**Crystals of three elements: densities of states near the Fermi level**

For 11 crystals of three elements I computed the densities of states near the Fermi level with PBEsol in FLEUR, and the results are collected in the table below. The mean atomic mass in the table is not a calculated result but follows directly from the formula.

```
crystal,DOS within 0.2 eV of the Fermi level (states/eV per atom),mean atomic mass (u)
FeCo6Pd (Pmm2),0.926,64.48
HfNbO4 (P-4m2),0.637,55.90
Zr3Ag3Hg2 (Pmm2),0.620,124.81
TaW2C2 (P6_3/mmc),0.519,114.53
Co4SiGe3 (Cm),0.519,60.21
MgNiSb (half-Heusler),0.472,68.25
TiNbN2 (P4/mmm),0.441,42.20
Ca2MgPd2 (Immm),0.417,63.46
Cu3Pd3Sn2 (Pmm2),0.352,93.41
Pt4Si3Ge (Pm),0.232,117.15
ZnGeH6 (R-3),0.123,18.01
```

- The mean atomic mass does not follow the density of states near the Fermi level in any clear way in this set.
- Looking at the density of states near the Fermi level, the extremes are FeCo6Pd at 0.926 states/eV per atom and ZnGeH6 at 0.123 states/eV per atom.
- Taking only the 3 crystals that contain germanium, the average density of states near the Fermi level is 0.291 states/eV per atom, compared with 0.548 states/eV per atom for those that do not.